Maximum shift of a host atom and defect formation energy in point defects in crystals that contain aluminium

Listed here are 11 point defects in crystals that contain aluminium with their maximum shift of a host atom and defect formation energy, as calculated with PBEsol in ABINIT.

| crystal | crystal structure | defect | max. shift of a host atom (Å) | defect formation energy (eV) |
|---|---|---|---|---|
| Al2PN | R3m | N vacancy, cell of 27 atoms | 0.57 | 3.53 |
| AlN | wurtzite | N vacancy, cell of 35 atoms | 0.04 | 3.08 |
| MgAlB4 | Immm | Mg vacancy, cell of 23 atoms | 0.07 | 2.18 |
| AlB2P3 | P3m1 | P-on-B antisite (site 2 of 2), cell of 24 atoms | 0.22 | 1.94 |
| YAl2GaN4 | P-42m | Ga-on-Al antisite, cell of 32 atoms | 0.06 | 1.63 |
| AlH3 | Pnnm | H vacancy (site 2 of 4), cell of 47 atoms | 0.20 | 1.36 |
| LiAl | I4_1/amd | Al vacancy, −0.75% biaxial strain in the (001) plane, cell of 31 atoms | 0.39 | 0.83 |
| YAl2 | cubic Laves | Y vacancy, cell of 23 atoms | 0.22 | 0.64 |
| TiAlIrRu | P4mm | Ti-on-Al antisite, cell of 32 atoms | 0.06 | 0.50 |
| Al2BP3 | I-4m2 | P interstitial, cell of 31 atoms | 0.96 | 0.37 |
| AlAgTe2 | R-3m | Li interstitial, cell of 29 atoms | 0.19 | -0.92 |

No crystal here exceeds the maximum shift of a host atom of the P interstitial in Al2BP3, which is 0.96 Å, and none falls below that of the N vacancy in AlN, which is 0.04 Å. Between maximum shift of a host atom and defect formation energy there is no evident link in these data. Averaged over the 3 crystals that contain phosphorus, the maximum shift of a host atom comes to 0.58 Å, against 0.15 Å for the rest.

Each defect is neutral, and its energy is given for exchange of atoms with the pure elements.